The table below lists the maximum zone-centre phonon frequency without LO shift, lattice parameter a and density of 6 crystals of space group P-4m2, all calculated with r2SCAN+D3(BJ) in the unnamed plane-wave code.

```
crystal,"max. phonon at Γ, no LO shift (cm⁻¹)",a (Å),density (g/cm³)
GaAlN2,716,3.1292,4.80
Zr3HfS8,388,4.3814,4.81
Ga3AlAs4,390,3.9924,4.95
InAlN2,655,3.2816,5.56
ScTaO4,696,3.4808,7.71
YTaO4,684,3.5554,8.18
```

In most cases, a crystal with a higher maximum zone-centre phonon frequency without LO shift showed a smaller lattice parameter a. One case ran the other way: ScTaO4, with the higher maximum zone-centre phonon frequency without LO shift (696 cm⁻¹ against 655 cm⁻¹ for InAlN2), had a lattice parameter a of 3.4808 Å, larger than the 3.2816 Å of InAlN2. The maximum zone-centre phonon frequency without LO shift was highest for GaAlN2 (716 cm⁻¹) and lowest for Zr3HfS8 (388 cm⁻¹).